## Calculated density of states near the Fermi level, maximum atomic spin moment and degree of spin polarisation near the Fermi level for crystals that contain copper

The following table gives the density of states near the Fermi level, maximum atomic spin moment and degree of spin polarisation near the Fermi level for 9 crystals that contain copper. These values come from AM05 calculations carried out in Quantum ESPRESSO 7.5. All structures used here were relaxed beforehand with PBEsol. The mean atomic mass follows from the formula alone and does not depend on the calculations.

| crystal | structure | mean atomic mass (u) | DOS within 0.2 eV of the Fermi level (states/eV per atom) | max. spin moment of an atom (μB) | degree of spin polarisation (%) |
|---|---|---|---|---|---|
| Cu2AgRu | I-4m2 | 84 | 1.2 | 0.263 | 15 |
| Fe2CoCuB4 | Imm2 | 35 | 0.5 | 0.832 | 41 |
| CoCu2Sn | Heusler | 76 | 0.8 | 0.968 | 50 |
| CoCu3 | Cmmm | 62 | 0.7 | 1.451 | 52 |
| CoCu | P4/nmm | 61 | 1.0 | 1.540 | 61 |
| CoCu | WC type | 61 | 1.1 | 1.626 | 68 |
| Ba2CoCu2Se2O2 | I4/mmm | 72 | 0.4 | 1.802 | 58 |
| CoCuPt2 | R3m | 128 | 0.8 | 1.917 | 51 |
| Ba2MnCu2Se2O2 | I4/mmm | 72 | 0.4 | 3.392 | 82 |

- The degree of spin polarisation near the Fermi level spans from 15 % for Cu2AgRu to 82 % for Ba2MnCu2Se2O2.
- The degree of spin polarisation near the Fermi level mostly increases together with the maximum atomic spin moment.
- The trend does not hold for CoCuPt2 and CoCu (P4/nmm). Although the maximum atomic spin moment of CoCuPt2 is larger (1.917 μB compared with 1.540 μB), its degree of spin polarisation near the Fermi level is lower, at 51 % against 61 %.

Such calculations leave open whether each crystal can be prepared. Some of them exist only on paper.